**Calculated elastic constant C11 and lattice parameter a for crystals with the cubic perovskite structure**

The table below lists the elastic constant C11 and lattice parameter a of 12 crystals with the cubic perovskite structure, all calculated with PET-MAD-S 1.6 in UPET 0.3.1.

```
crystal  C11 (GPa)  a (Å)
LiPbH3       94.66  3.753
CaTiO3      361.57  3.850
AuHgH3       59.01  3.851
KTaO3       394.42  3.994
BaMoO3      290.48  4.040
ZnTlF3      122.34  4.117
BaSnO3      295.56  4.131
PbZrO3      325.04  4.157
BaNaF3      157.87  4.202
NaMoS3      180.43  4.742
KTaS3       182.06  4.840
KTaSe3      146.90  5.081
```

The lattice parameter a ranges from 3.753 Å for LiPbH3 up to 5.081 Å for KTaSe3. Comparing the lattice parameter a with the elastic constant C11 does not show a clear pattern for these crystals. In KTaO3 3.994 Å, KTaS3 4.840 Å, KTaSe3 5.081 Å, only one element is replaced, each time by the one below it in the same group, and the lattice parameter a keeps rising.